Each of the 14 films that contain scandium in the table has its ionisation energy and electron affinity listed, as calculated with LDA in CP2K. All structures used here come from a prior relaxation with r2SCAN.

| crystal | crystal structure | film | ionisation energy (eV) | electron affinity (eV) |
|---|---|---|---|---|
| Cs2ScCoBr6(10-10) | P-3m1 | 13.1 Å | 3.249 | 2.617 |
| ScAlN2(110) | P4/mmm | 15.0 Å | 3.938 | 2.906 |
| YSc2InN4(100) | I4/mmm | 7.0 Å | 4.111 | 3.152 |
| Sc3AlN4(010) | C2/m | 7.7 Å | 3.768 | 3.222 |
| Sc4AlInN6(010) | C2/m | 14.0 Å | 3.794 | 3.246 |
| Sc5GaN6(010) | C2/m | 14.1 Å | 3.798 | 3.340 |
| YScInN3(110) | I4mm | 4.7 Å | 3.948 | 3.366 |
| ScTlS2(11-20) | P6_3/mmc | 5.6 Å | 4.699 | 3.472 |
| Sc4InN5(010) | Immm | 9.0 Å | 4.288 | 3.631 |
| ScInO3(0001) | R-3 | 4.8 Å | 5.800 | 3.687 |
| YSc4N5(001) | I4/m | 9.1 Å | 3.773 | 3.710 |
| ScGaCu2O4(11-20) | P-3m1 | 7.7 Å | 4.748 | 3.847 |
| ScAl2InN4(11-20) | P3m1 | 5.0 Å | 4.867 | 3.900 |
| Sc2GeTe4(100) | I-4m2 | 5.9 Å | 5.291 | 4.521 |

No crystal here exceeds the ionisation energy of ScInO3(0001), which is 5.800 eV, and none falls below that of Cs2ScCoBr6(10-10), which is 3.249 eV. In most pairs, the crystal with the higher ionisation energy also has the larger electron affinity. YSc2InN4(100) and YSc4N5(001) go against this. The ionisation energy is 4.111 eV for YSc2InN4(100) and 3.773 eV for YSc4N5(001), while the electron affinity is 3.152 eV for YSc2InN4(100) and 3.710 eV for YSc4N5(001), so YSc2InN4(100) has the smaller electron affinity despite its higher ionisation energy. For the 9 crystals that contain nitrogen, the mean ionisation energy is 4.032 eV. For all other crystals it is 4.757 eV.